**The effective electron mass and minimum direct gap of crystals that contain indium**

Quantum ESPRESSO was used with PBEsol to calculate the effective electron mass and minimum direct gap of 13 crystals that contain indium. The table gives the results. Mean atomic mass depends only on the formula. It is not a result of the calculations.

| crystal | structure | electron mass (mₑ) | minimum direct gap (eV) | mean atomic mass (u) |
|---|---|---|---|---|
| AlGa4InAs6 | Cm | 0.03 | 0.4 | 72.52 |
| Al3In2As4P | Imm2 | 0.08 | 1.0 | 64.12 |
| In2BN3 | P6_3mc | 0.08 | 0.4 | 47.08 |
| Y2In5N7 | R-3m | 0.12 | 0.8 | 60.71 |
| In2O3 | P3_121 | 0.13 | 0.5 | 55.53 |
| YInN2 | Cm | 0.17 | 1.3 | 57.94 |
| LiIn2AgS4 | I-4 | 0.18 | 1.2 | 59.09 |
| Y6ScInN8 | C2/m | 0.26 | 0.7 | 50.33 |
| BaAlInO4 | R3m | 0.32 | 2.2 | 49.02 |
| Al4GaInP6 | P3m1 | 0.34 | 1.4 | 39.86 |
| Sc2Al3InN6 | P31m | 0.34 | 2.9 | 30.81 |
| Al3In2AsP4 | R3m | 0.35 | 1.5 | 50.94 |
| YSc4In2N7 | Cm | 0.37 | 0.8 | 42.60 |

Of the crystals listed, 6 contain aluminium. Their minimum direct gap averages 1.6 eV, against 0.8 eV for the others. The minimum direct gap tends to follow the effective electron mass. It is mostly larger where the effective electron mass is larger. YSc4In2N7 and BaAlInO4 break the tendency. With 0.37 mₑ, the effective electron mass of YSc4In2N7 is larger than the 0.32 mₑ of BaAlInO4. Its minimum direct gap, 0.8 eV, is smaller than the 2.2 eV of BaAlInO4.

These calculations do not tell whether each crystal can be made. Some of them are only hypothetical.